Listed: change in volume per atom, density of states near the Fermi level and distance to the site's neighbours of 18 point defects in crystals that contain antimony. All values were calculated with PBEsol in VASP 6.6.1.

```
crystal,crystal structure,defect,change in volume (%),DOS within 0.4 eV of the Fermi level (states/eV per atom),mean distance to neighbours (Å)
InFe2Sb,P-6m2,11.1% P,-1.6,0.855,2.446
NiSb,NiAs type,25% Fe,-0.9,0.646,2.557
Hf6NiSb2,P-62m,16.7% Bi,0.6,0.624,2.985
Zr2CuSb3,P-4m2,8.33% Si,-1.2,0.575,2.853
NbSbTe4,P2/m,"Re-doped, cell of 24 atoms",-1.5,0.512,2.706
MnPtSb,P4_2/mmc,25% Cu,-1.3,0.494,2.930
SnSb,rock salt,"Si-doped, cell of 32 atoms",-1.5,0.479,2.875
AuSb2,Pa-3,"Pd-doped, cell of 24 atoms",-1.2,0.412,2.686
InAu2Sb,Pmmn,25% Pb,1.6,0.391,2.970
Al2GaInSb4,P222,25% Cd,-0.4,0.364,3.002
HgGeSb2,R3m,7.14% Si,-2.8,0.344,2.492
Ag3Sb,Pmm2,4.17% Mg,0.5,0.286,3.003
GaInSbN,P3m1,25% Sn,4.1,0.257,2.122
Ag12Sn3Sb,Pmm2,8.33% Mg,1.0,0.256,2.973
Mg4AlSb,R-3m,"Ag-doped, cell of 24 atoms",-1.0,0.229,3.095
In2SbAs,R3m,"Cd-doped, cell of 28 atoms",-0.5,0.149,2.712
AlInSbP,R3m,14.3% Ge,-2.1,0.134,2.525
Ga4SbAs2P,R3m,12.5% Si,-0.6,0.086,2.369
```

The density of states near the Fermi level does not follow the change in volume per atom in any clear way here. Of all entries, the density of states near the Fermi level is highest for InFe2Sb with 11.1% P, at 0.855 states/eV per atom, and lowest for Ga4SbAs2P with 12.5% Si, at 0.086 states/eV per atom. Averaged over the 3 crystals that contain gallium, the density of states near the Fermi level is 0.236 states/eV per atom. Over the remaining crystals it is 0.426 states/eV per atom.